With r2SCAN in the unnamed plane-wave code, the maximum zone-centre phonon frequency without LO shift, minimum optical phonon frequency and volume per atom were calculated for 18 crystals of space group P3m1. The results are listed in the table.

| crystal | max. phonon at Γ, no LO shift (cm⁻¹) | min. optical phonon at Γ (cm⁻¹) | volume per atom (Å³) |
|---|---|---|---|
| Zn2Cd2SeS3 | 329.20 | 33.86 | 23.2 |
| Ge9Sn4C3 | 625.56 | 28.03 | 21.1 |
| Nb3VC2 | 631.11 | 84.52 | 13.3 |
| Cd2TeS | 255.21 | 33.06 | 30.1 |
| TiAl2W3C2 | 691.65 | 65.50 | 13.2 |
| Zn8Se3S5 | 336.89 | 29.23 | 20.7 |
| Zn4Hg2Te3Se3 | 228.73 | 18.59 | 27.8 |
| CdHg2Te2Se | 157.16 | 18.78 | 33.3 |
| Ga2BiN3 | 623.55 | 27.12 | 14.0 |
| Al2In4PN5 | 727.77 | 42.66 | 15.4 |
| WMoSiB | 672.91 | 171.98 | 13.0 |
| InCu2Au | 218.72 | 48.48 | 16.1 |
| Cd4TeSe2S | 271.76 | 24.34 | 29.5 |
| Zn2Hg2TeS3 | 318.83 | 16.37 | 24.7 |
| AlGa3Sb4 | 324.20 | 38.37 | 29.0 |
| Cu2AuSn | 215.51 | 35.84 | 16.8 |
| Al2GaSb3 | 327.10 | 46.29 | 29.3 |
| MgZn3Te4 | 282.48 | 31.79 | 29.8 |

In most cases, a higher maximum zone-centre phonon frequency without LO shift goes with a smaller volume per atom. Exceptions may occur. One exception is Al2GaSb3 compared with InCu2Au: Al2GaSb3 has the higher maximum zone-centre phonon frequency without LO shift of the two (327.10 cm⁻¹ against 218.72 cm⁻¹), yet its volume per atom is larger (29.3 Å³ against 16.1 Å³).

The tendency is likewise broken by AlGa3Sb4 and Cu2AuSn. For AlGa3Sb4, a maximum zone-centre phonon frequency without LO shift of 324.20 cm⁻¹ is obtained. For Cu2AuSn, 215.51 cm⁻¹ is obtained. So AlGa3Sb4 has the higher maximum zone-centre phonon frequency without LO shift. Its volume per atom of 29.0 Å³ is still larger than that of Cu2AuSn (16.8 Å³). The crystals that contain tellurium number 6. A mean volume per atom of 29.2 Å³ is found for them, against 18.8 Å³ for the rest. Of all entries, the volume per atom of CdHg2Te2Se is largest (33.3 Å³). That of WMoSiB is smallest (13.0 Å³).